# Computed mean nearest-neighbour distance, layer spacing and energy above the bulk of sheets that contain hafnium

The table covers 9 sheets that contain hafnium. Their mean nearest-neighbour distance, layer spacing and energy above the bulk were not measured but calculated, using rev-vdW-DF2 as implemented in CP2K 2026.2.

```
crystal	form	mean nearest-neighbour distance (Å)	layer spacing (Å)	energy above the bulk (J/m²)
HfTiN2Cl2	2 layers	2.189	7.9204	0.244
HfSnSe2S2	2 layers	2.601	6.0744	0.337
Hf3TiTe8	3 layers	2.852	6.9663	0.338
ZrHfTiSe6	2 layers	2.614	6.1616	0.363
HfTeS	4 layers	2.665	6.3236	0.379
ZrHfS4	2 layers	2.539	5.7614	0.427
ZrHf3S8	2 layers	2.535	5.7656	0.437
HfPt3Te4Se4	2 layers	2.630	5.8161	0.458
HfNbS4	4 layers	2.503	5.8291	0.461
```

The layer spacing was largest for HfTiN2Cl2 and smallest for ZrHfS4, with values of 7.9204 Å and 5.7614 Å. Where the energy above the bulk was higher, the layer spacing was mostly smaller. HfNbS4 and ZrHfS4 did not fit this. The energy above the bulk of HfNbS4 was higher (0.461 J/m² against 0.427 J/m²), but its layer spacing, 5.8291 Å, was larger than the 5.7614 Å of ZrHfS4.